Single layers: work function, band gap and mean nearest-neighbour distance

This brief collects calculated values of work function, band gap and mean nearest-neighbour distance for 11 single layers. All calculations were done with r2SCAN+D3(BJ) in VASP 6.6.1.

```
crystal	work function (eV)	band gap (eV)	mean nearest-neighbour distance (Å)
AgF2	7.26	0.0	2.09
TiNbSe	4.39	0.0	2.66
HfTe2	4.77	0.0	2.88
CoO2	8.09	0.0	1.86
TaSn3Se8	5.61	0.0	2.65
NbSbSe4	5.39	0.0	2.60
ReMoSe4	4.46	0.0	2.51
PtTe	4.72	0.0	2.60
TaWS4	5.97	0.0	2.42
VSn2Se6	5.98	0.0	2.55
VWMoS6	5.90	0.0	2.37
```

As a rule, the work function is smaller where the mean nearest-neighbour distance is larger, though the trend is not strict. One exception is TaSn3Se8. Its mean nearest-neighbour distance of 2.65 Å is larger than the 2.51 Å of ReMoSe4, but its work function, 5.61 eV, is larger than that of ReMoSe4, 4.46 eV. The mean nearest-neighbour distance of ReMoSe4, 2.51 Å, is close to the 2.55 Å of VSn2Se6. Their values of the work function are well apart, 4.46 eV and 5.98 eV.